The table summarizes the density and lattice parameter c computed for 7 crystals of space group I-4 that contain sulfur, using the mBEEF method as implemented in VASP. The values of the mean atomic mass are derived from the composition alone and are not results of the calculations.

```
crystal    mean atomic mass (u)  density (g/cm³)   c (Å)
NaGaSnS4                     49              3.0   9.575
GaAg2BS4                     53              4.7   9.611
BeAg2GeS4                    53              4.4   9.909
LiGaSnS4                     46              3.2  10.174
GaAgSnS4                     61              4.0  10.275
HfSnS4                       71              3.8  10.320
GaAuSnS4                     73              5.0  10.465
```

With 10.465 Å, the lattice parameter c of GaAuSnS4 is the largest in the set. The smallest lattice parameter c, 9.575 Å, is calculated for NaGaSnS4. A larger lattice parameter c is generally accompanied by a higher mean atomic mass, although the trend is not strict. One counterexample is found in LiGaSnS4, whose lattice parameter c is larger than that of GaAg2BS4 (10.174 Å against 9.611 Å) while its mean atomic mass is lower (46 u against 53 u).